**Band gap and formation energy of crystals of space group I-4**

Below are band gap and formation energy of 10 crystals of space group I-4. They come from PBE calculations run in the unnamed plane-wave code.

| crystal | band gap (eV) | formation energy (eV/atom) |
|---|---|---|
| LiIn2CuSe4 | 0.40 | -0.655 |
| LiIn2CuS4 | 0.73 | -0.724 |
| ZnCu2PbS4 | 0.00 | -0.374 |
| ZrZnCu2S4 | 1.07 | -0.801 |
| GeSn5N8 | 0.25 | 0.343 |
| Cu2HgSnS4 | 0.00 | -0.302 |
| LiIn2CuTe4 | 0.57 | -0.450 |
| GaPO4 | 4.65 | -2.107 |
| ScPS4 | 1.50 | -0.795 |
| SrCaScVO6 | 1.54 | -2.937 |

The band gap in LiIn2CuS4 0.73 eV, LiIn2CuSe4 0.40 eV, LiIn2CuTe4 0.57 eV is not monotonic. Yet only one element changes, down its group. Crystals with a higher formation energy mostly have a smaller band gap. The tendency does not hold for GeSn5N8 and ZnCu2PbS4. GeSn5N8 has a higher formation energy (0.343 eV/atom vs. -0.374 eV/atom). Its band gap is nonetheless larger (0.25 eV vs. 0.00 eV).